**Worked example: minimum direct gap and formation energy of crystals that contain arsenic**

All the values in the table below come from calculations, not measurements: PBE in GPAW 26.7.0 was used to work out the minimum direct gap and formation energy of 14 crystals that contain arsenic.

| crystal | minimum direct gap (eV) | formation energy (eV/atom) |
|---|---|---|
| Tl3As5O9 (P31m) | 3.1 | −1.05 |
| TaAsO4 (Pnna) | 2.8 | −2.09 |
| Li3As (Fm-3m) | 2.3 | −0.69 |
| Ca2Cd2SbAsI2 (Fmm2) | 1.5 | −0.73 |
| Al4GaAs5 (Imm2) | 1.4 | −0.46 |
| Al4SbAs3 (I-42m) | 1.1 | −0.39 |
| Al3Sb2As (Imm2) | 1.1 | −0.26 |
| Fe2SbAsS2 (Pc) | 0.8 | −0.39 |
| Mg3AsP (Cmme) | 0.7 | −0.49 |
| AlGa4As5 (Cm) | 0.5 | −0.37 |
| Al2In2SbAs2P (Pmm2) | 0.4 | −0.30 |
| In5AsP4 (I-4) | 0.3 | −0.26 |
| GaIn2AsP2 (P3m1) | 0.2 | −0.29 |
| B5AsP2N2 (Cm) | 0.2 | −0.21 |

Of the crystals in the table, B5AsP2N2 has the highest formation energy, at −0.21 eV/atom, and TaAsO4 has the lowest, at −2.09 eV/atom. Broadly speaking, where the minimum direct gap is larger, the formation energy is lower. Not every pair follows this. The formation energy of Al3Sb2As (−0.26 eV/atom) is higher than that of AlGa4As5 (−0.37 eV/atom), even though Al3Sb2As has a larger minimum direct gap, 1.1 eV against 0.5 eV. Al4SbAs3 and Mg3AsP form another exception: Al4SbAs3 has the larger minimum direct gap (1.1 eV against 0.7 eV), yet its formation energy of −0.39 eV/atom is higher than that of Mg3AsP, which is −0.49 eV/atom.